The density of states near the Fermi level and surface energy of 11 films with (100) faces, calculated at the PBE level with PySCF, are listed in the table.

| crystal | crystal structure | film | DOS within 0.2 eV of the Fermi level (states/eV per atom) | surface energy (J/m²) |
|---|---|---|---|---|
| PtSi(100) | Pnma | 11.3 Å | 0.29 | 1.56 |
| Ag(100) | C2/m | 7.3 Å | 0.32 | 0.92 |
| AlIn2SbP2(100) | I4mm | 7.4 Å | 0.33 | 0.32 |
| Pd2SiGe(100) | Pmn2_1 | 5.2 Å | 0.37 | 1.09 |
| AlCu3(100) | Pmmn | 6.4 Å | 0.41 | 1.25 |
| WP(100) | Pnma | 11.5 Å | 0.48 | 2.28 |
| LaAu2Si2(100) | I4/mmm | 6.6 Å | 0.52 | 1.07 |
| Sn(100) | I4_1/amd | 14.8 Å | 0.53 | 0.40 |
| AgTe2Se(100) | I4/mmm | 11.7 Å | 0.55 | 0.27 |
| WMo(100) | Cmmm | 9.5 Å | 1.01 | 3.65 |
| TiPt(100) | Pmma | 6.9 Å | 1.20 | 1.91 |

Among the crystals listed, WMo(100) exhibits the highest surface energy, at 3.65 J/m², while AgTe2Se(100) exhibits the lowest, at 0.27 J/m². For the crystals considered here, surface energy and density of states near the Fermi level vary largely independently of each other.